### Computed values for crystals of space group P4/mmm: effective hole mass, effective electron mass and band gap

For 7 crystals of space group P4/mmm I ran PBEsol calculations in CP2K 2026.2. The table shows the resulting effective hole mass, effective electron mass and band gap. The structures were relaxed beforehand with r2SCAN, not with the method used for these values. The average atomic mass is fixed by the formula, so it doesn't depend on the calculations.

```
crystal     mean atomic mass (u)  hole mass (mₑ)  electron mass (mₑ)  band gap (eV)
Sr3HfSn2O9                    55            1.35                 0.3            1.8
BaSrHfSnO6                    62            1.32                 0.3            1.8
Ca2ScNbO6                     31            1.34                 0.4            1.4
Ba3TiSn2O9                    56            1.28                 0.2            1.3
NaYSn2O6                      45            2.04                 0.2            1.5
Ba3HfSn2O9                    65            1.27                 0.2            1.3
NaScSn2O6                     40            1.84                 0.2            1.5
```

The effective hole mass and the mean atomic mass run against each other fairly well: a larger effective hole mass mostly means a lower mean atomic mass, with some exceptions. I'd point to NaYSn2O6 and Ca2ScNbO6 as one exception. The effective hole mass is 2.04 mₑ for NaYSn2O6 and 1.34 mₑ for Ca2ScNbO6, while the mean atomic mass is 45 u for NaYSn2O6 and 31 u for Ca2ScNbO6, so the mean atomic mass of NaYSn2O6 is higher despite its larger effective hole mass.